### Computed values of Young's modulus, elastic constant C12, density of states near the Fermi level and Fermi velocity for elemental crystals

The following table contains calculated Young's modulus, elastic constant C12, density of states near the Fermi level and Fermi velocity for 8 elemental crystals. The calculations used rev-vdW-DF2 as implemented in VASP.

| crystal | structure | Young's modulus (GPa) | C12 (GPa) | DOS within 0.2 eV of the Fermi level (states/eV per atom) | mean Fermi velocity (×10⁵ m/s) |
|---|---|---|---|---|---|
| Au | fcc | 60.3 | 149.66 | 0.29 | 13.30 |
| Ag | fcc | 84.7 | 94.08 | 0.27 | 14.11 |
| Ti | fcc | 99.1 | 100.12 | 1.69 | 3.50 |
| Mn | bcc | 134.8 | 233.07 | 2.05 | 2.79 |
| Cu | fcc | 140.0 | 129.79 | 0.30 | 11.08 |
| Ni | fcc | 247.2 | 168.21 | 1.67 | 2.80 |
| W | bcc | 391.9 | 211.14 | 0.46 | 8.25 |
| Ru | fcc | 472.8 | 243.68 | 1.08 | 6.83 |

The Young's modulus ranges from 60.3 GPa for Au to 472.8 GPa for Ru. Crystals with a higher Young's modulus generally have a higher elastic constant C12 as well. Contrary to this tendency, the elastic constant C12 of Ti (100.12 GPa) is lower than that of Au (149.66 GPa), even though the Young's modulus of Ti (99.1 GPa) is higher than that of Au (60.3 GPa).